Results for point defects in crystals that contain hafnium: defect formation energy, maximum shift of a host atom and gap between filled and empty levels

Calculated values of defect formation energy, maximum shift of a host atom and gap between filled and empty levels follow for 8 point defects in crystals that contain hafnium. Method: PBEsol. Program: VASP 6.6.1.

```
crystal    crystal structure                                                                                         defect  defect formation energy (eV)  max. shift of a host atom (Å)  gap between filled and empty levels (eV)
HfSnO4                  Cmmm  O vacancy (next to 2 Hf and 1 Sn), −0.75% biaxial strain in the (001) plane, cell of 23 atoms                           4.8                            0.6                                     2.174
HfO2                P4_2/nmc                       Hf interstitial, +3% biaxial strain in the (001) plane, cell of 25 atoms                          14.0                            0.2                                     0.853
HfSiC2                  P3m1                                              Si-on-Hf antisite (site 2 of 3), cell of 36 atoms                           0.4                            0.3                                     0.858
Hf3N4                  Fd-3m                                                              Hf interstitial, cell of 29 atoms                           7.1                            0.5                                     0.000
Ba2ZrHfO6             P4/mmm                                                                   Ba vacancy, cell of 29 atoms                           8.7                            0.1                                     0.000
HfSiGe2O8               Cmmm                                            O vacancy (next to 2 Ge and 1 Si), cell of 23 atoms                           4.3                            0.3                                     1.245
Zr2HfTiO8                I-4                                                      O vacancy (4-fold site), cell of 23 atoms                           5.7                            0.2                                     0.533
HfSi3O8                   C2                                                              Si interstitial, cell of 25 atoms                           3.1                            1.1                                     2.168
```

The tendency is for the gap between filled and empty levels to be larger in crystals whose maximum shift of a host atom is larger. Not every pair follows the tendency. The Hf interstitial in Hf3N4 has a larger maximum shift of a host atom than the Hf interstitial in HfO2 (0.5 Å and 0.2 Å), but its gap between filled and empty levels is smaller (0.000 eV and 0.853 eV). Of the crystals listed, the Si interstitial in HfSi3O8 has the largest maximum shift of a host atom (1.1 Å). The smallest belongs to the Ba vacancy in Ba2ZrHfO6 (0.1 Å). Each defect is neutral, and its energy assumes that atoms come from or go to the pure elements.